## Overview of electron affinity, mean nearest-neighbour distance and band gap for films with (100) faces that contain oxygen

For 8 films with (100) faces that contain oxygen we calculated the electron affinity, mean nearest-neighbour distance and band gap with PBE in Quantum ESPRESSO 7.5, and the results are in the table below.

| crystal | crystal structure | film | electron affinity (eV) | mean nearest-neighbour distance (Å) | band gap (eV) |
|---|---|---|---|---|---|
| LaAlO3(100) | I4/mcm | 10.8 Å | 2.36 | 1.9893 | 3.8 |
| ZrGeO4(100) | I-4m2 | 3.9 Å | 4.51 | 1.8805 | 3.2 |
| TiO2(100) | C2/m | 17.6 Å | 4.68 | 1.8510 | 2.8 |
| TaSi2BiO8(100) | I-4m2 | 10.3 Å | 4.19 | 1.7360 | 2.4 |
| TiSiO4(100) | Pmn2_1 | 8.5 Å | 4.02 | 1.7380 | 2.2 |
| CdSiO3(100) | C2/m | 13.5 Å | 4.86 | 1.7621 | 2.1 |
| TaVO5(100) | Pmn2_1 | 7.5 Å | 4.83 | 1.7526 | 2.0 |
| SnO2(100) | rutile | 12.1 Å | 6.68 | 2.0635 | 1.3 |

The largest band gap in the table belongs to LaAlO3(100) (3.8 eV), the smallest band gap to SnO2(100) (1.3 eV). There is a rough trend that the band gap is smaller where the electron affinity is larger. ZrGeO4(100) and TiSiO4(100) go the other way. Although the electron affinity of ZrGeO4(100) (4.51 eV) is larger than that of TiSiO4(100) (4.02 eV), the band gap of ZrGeO4(100) (3.2 eV) is larger than that of TiSiO4(100) (2.2 eV).